The following table collects calculated minimum direct gaps for 10 crystals that contain antimony. We obtain them with G0W0@r2SCAN in VASP 6.6.1. Before these calculations, the crystal structures were relaxed with r2SCAN. We take the mean atomic mass from the chemical formula. No calculation is needed for it.

| crystal | mean atomic mass (u) | minimum direct gap (eV) |
|---|---|---|
| Al7Sb2As2P3 (R3m) | 48 | 1.6 |
| B5SbAsP3 (R3m) | 34 | 2.3 |
| PtSbAs (P2_13) | 131 | 1.0 |
| GaIn4Sb2P3 (Imm2) | 87 | 0.5 |
| Al5SbAsP3 (R3m) | 42 | 1.8 |
| In6SbAsP4 (C222) | 84 | 0.7 |
| BeSnSb2 (I-42d) | 93 | 0.8 |
| GaSbO4 (C2/m) | 43 | 3.9 |
| SbNO (Cc) | 51 | 3.5 |
| Ga5SbAsP3 (R3m) | 64 | 0.8 |

In most cases, a crystal with a higher mean atomic mass shows a smaller minimum direct gap. Compare PtSbAs with In6SbAsP4: the mean atomic mass is 131 u for PtSbAs and 84 u for In6SbAsP4, while the minimum direct gap is 1.0 eV and 0.7 eV. So the crystal with the higher mean atomic mass here has the larger minimum direct gap. The minimum direct gap drops steadily as we replace one element by the next one down its group: B5SbAsP3 2.3 eV, Al5SbAsP3 1.8 eV, Ga5SbAsP3 0.8 eV.